This memo reports the ionisation energy, surface energy and minimum direct gap of 12 films that contain aluminium. All values were calculated with PBE using CP2K 2026.2.

```
crystal          crystal structure    film  ionisation energy (eV)  surface energy (J/m²)  minimum direct gap (eV)
AlInAs2(11-20)                 R3m   4.2 Å                    5.39                    0.4                    1.842
AlSb(110)              zinc blende  19.8 Å                    4.84                    0.6                    1.318
AlIn5N6(10-10)                P31m   5.3 Å                    5.00                    1.4                    0.292
AlAgSeS(010)                    Cc  12.2 Å                    5.82                    0.4                    1.793
Al2GaSb3(010)                 Imm2  19.8 Å                    4.70                    0.6                    0.956
AlIn2As3(11-20)               P3m1   8.5 Å                    5.07                    0.5                    1.080
Sc5AlN6(100)                  C2/m   9.4 Å                    3.25                    2.5                    0.725
Al5As4P(11-20)                 R3m   4.0 Å                    5.86                    0.6                    2.158
Al2CS(11-20)                  P3m1   5.2 Å                    4.36                    1.3                    0.839
InAlSb2(11-20)                 R3m   6.8 Å                    4.77                    0.4                    0.399
AlInP2(11-20)                  R3m   8.1 Å                    5.67                    0.7                    1.782
AlGaInAs3(010)                Imm2  10.4 Å                    4.96                    0.6                    0.943
```

The data indicate that minimum direct gap and ionisation energy tend to increase together. A larger minimum direct gap is mostly accompanied by a higher ionisation energy. The tendency is not followed by Al2GaSb3(010) and AlIn5N6(10-10). Here Al2GaSb3(010) has the larger minimum direct gap, 0.956 eV compared with 0.292 eV, while its ionisation energy of 4.70 eV is lower than the value of 5.00 eV for AlIn5N6(10-10). Of the crystals in the table, Al5As4P(11-20) has the largest minimum direct gap, at 2.158 eV, and AlIn5N6(10-10) has the smallest, at 0.292 eV.